# Crystals that contain selenium: heat capacity at 300 K and extinction coefficient at 589 nm

The 7 crystals that contain selenium in the following table were each treated with PBEsol in VASP, and the table shows the calculated heat capacity at 300 K and extinction coefficient at 589 nm.

| crystal | structure | isobaric heat capacity at 300 K (J/(K·mol of atoms)) | extinction coefficient at 589 nm |
|---|---|---|---|
| ZnCu2SiSe4 | I-42m | 23 | 0.7 |
| MgSe | zinc blende | 23 | 0.0 |
| ZnCu2GeSe4 | I-42m | 24 | 0.7 |
| AlAgSe2 | I-42d | 23 | 0.2 |
| CuBSe2 | I-42d | 21 | 0.1 |
| PbSe | rock salt | 25 | 2.9 |
| GaCuSe2 | I-42d | 24 | 1.4 |

Of the crystals in the table, PbSe has the highest extinction coefficient at 589 nm (2.9) and MgSe the lowest extinction coefficient at 589 nm (0.0). There is a general tendency for the extinction coefficient at 589 nm to rise with the heat capacity at 300 K: a higher heat capacity at 300 K mostly goes with a higher extinction coefficient at 589 nm. Compare MgSe with CuBSe2: MgSe has the higher heat capacity at 300 K (23 J/(K·mol of atoms) against 21 J/(K·mol of atoms)) but the lower extinction coefficient at 589 nm (0.0 against 0.1).